**Values of maximum atomic spin moment, lattice parameter a and density for crystals of space group P-31c**

The table lists the maximum atomic spin moment, lattice parameter a and density of 6 crystals of space group P-31c, calculated with PBEsol in VASP. The mean atomic mass is not a calculated result. It follows from the chemical formula.

```
crystal    max. spin moment of an atom (μB)  a (Å)  mean atomic mass (u)  density (g/cm³)
Li2MnF6                                 2.7   4.92                 20.31            3.278
LiGaNiCl6                               1.4   5.98                 38.67            3.457
LaCrTeO6                                2.7   5.16                 46.06            5.771
V2Te3                                   1.9   6.67                 96.94            7.012
Cr2Te3                                  3.1   6.76                 97.36            6.833
Fe2Te3                                  2.1   6.61                 98.90            8.256
```

Of the crystals listed, Cr2Te3 has the largest lattice parameter a (6.76 Å) and Li2MnF6 the smallest (4.92 Å). A higher mean atomic mass mostly goes with a larger lattice parameter a in these crystals. Counter to this, LaCrTeO6 combines a higher mean atomic mass than LiGaNiCl6 (46.06 u against 38.67 u) with a smaller lattice parameter a (5.16 Å against 5.98 Å).